Below you will find 6 crystals of two elements. Their mean nearest-neighbour distance, density and formation energy were calculated with PBEsol, and the unnamed code was the program used. The mean atomic mass in the table is not a calculated result. It follows directly from the chemical formula.

```
crystal  structure  mean nearest-neighbour distance (Å)  density (g/cm³)  mean atomic mass (u)  formation energy (eV/atom)
In2Se3          Cc                                 2.59            5.442                    93                     −0.4905
SnO2          Pbcn                                 2.04            6.992                    50                     −1.7249
In2Cu       P4/mmm                                 2.72            7.831                    98                      0.0755
Nb3C2        P-3m1                                 2.16            7.866                    61                     −0.5758
CuRu3        P-6m2                                 2.60           11.673                    92                      0.1173
LiAu8       I4/mmm                                 2.82           17.664                   176                     −0.1569
```

Looking down the column, CuRu3 has the highest formation energy in the table (0.1173 eV/atom), while SnO2 has the lowest (−1.7249 eV/atom). As a general pattern, the formation energy tends to be higher where the mean nearest-neighbour distance is larger. Some crystals may not follow it. Not every pair follows it. Compare LiAu8 and CuRu3: the mean nearest-neighbour distance of LiAu8 is 2.82 Å, that of CuRu3 is 2.60 Å, but for the formation energy we find −0.1569 eV/atom for LiAu8 and 0.1173 eV/atom for CuRu3, so the formation energy of LiAu8 is lower.